### Change in volume per atom and distance to the site's neighbours of point defects in crystals that contain oxygen

The following table covers 10 point defects in crystals that contain oxygen. Their change in volume per atom and distance to the site's neighbours are not measured values but results of vdW-DF-cx calculations that I carried out with SIESTA 5.4.2.

| crystal | crystal structure | defect | change in volume (%) | mean distance to neighbours (Å) |
|---|---|---|---|---|
| LiO8 | C2/m | N-doped, cell of 36 atoms | 1.19 | 1.175 |
| CdCu2SnO4 | C2/m | 12.5% Zn | 1.18 | 1.888 |
| Ta2O5 | Cmmm | 5% N | 0.59 | 1.936 |
| ScGaCu2O4 | P-3m1 | Ti-doped, cell of 32 atoms | 1.06 | 2.051 |
| SrTiO3 | Imma | 8.33% F | 1.12 | 2.112 |
| IrO2 | P4_2/mnm | Ca-doped, cell of 24 atoms | 3.75 | 2.156 |
| Ir3WO8 | Cmmm | As-doped, cell of 24 atoms | 5.38 | 2.218 |
| Ag2O | Pn-3m | Cl-doped, cell of 24 atoms | 7.24 | 2.434 |
| SrBi2O4 | C2/m | 12.5% S | 14.44 | 2.555 |
| Zn3AlInO6 | R3m | 16.7% Cl | 12.86 | 2.606 |

Where one crystal has a larger change in volume per atom than another, its distance to the site's neighbours is in most cases larger too. The tendency does not hold for N-doped LiO8 and Ti-doped ScGaCu2O4. The change in volume per atom is 1.19 % for N-doped LiO8 and 1.06 % for Ti-doped ScGaCu2O4, so it is larger for N-doped LiO8, whereas the distance to the site's neighbours of N-doped LiO8 (1.175 Å) is smaller than that of Ti-doped ScGaCu2O4 (2.051 Å). The distance to the site's neighbours is largest for Zn3AlInO6 with 16.7% Cl and smallest for N-doped LiO8, with values of 2.606 Å and 1.175 Å.